The band gap and density given here for 7 crystals of three elements are results of r2SCAN+rVV10 calculations carried out with the unnamed code.

```
crystal   structure  band gap (eV)  density (g/cm³)
Sc4AlN5        C2/m            0.6            4.281
TaNbP2        P-6m2            0.0            8.823
Mn6AlNi        Pm-3            0.0            6.054
Ta8Nb2C5       C2/m            0.0           13.604
Cs2SiF6       Fm-3m            8.1            4.015
V2GaC      P6_3/mmc            0.0            6.520
Nb2VNi         Ama2            0.0            8.217
```

A tendency is seen for the band gap to be smaller in crystals whose density is higher.